The refractive index at 589 nm and median optical transition energy of 9 crystals that contain sulfur appear in the table that follows. They come from calculations with PBEsol (shifted to the HSE06 gap), carried out in VASP. Unlike the other columns, the mean atomic mass needs no calculation beyond the formula itself.

```
crystal,structure,mean atomic mass (u),refractive index at 589 nm,median optical transition energy (eV)
CuInS2,I-42d,60.6,3.03,5.246
AlAg2BS4,I-4,47.7,2.61,7.151
NaAl2Ag3B2S8,C2,42.4,2.51,7.275
NaAlAgBS4,I-4,37.1,2.40,7.475
Na3Al2AgB2S8,C2,31.8,2.32,7.619
NaHS,Pmc2_1,18.7,1.69,8.719
KNa3H4S4,P1,20.0,1.67,8.730
K3NaH4S4,P1,22.7,1.62,8.976
KHS,Pmc2_1,24.1,1.59,9.233
```

The ranking by refractive index at 589 nm is the exact reverse of the ranking by median optical transition energy, in every place.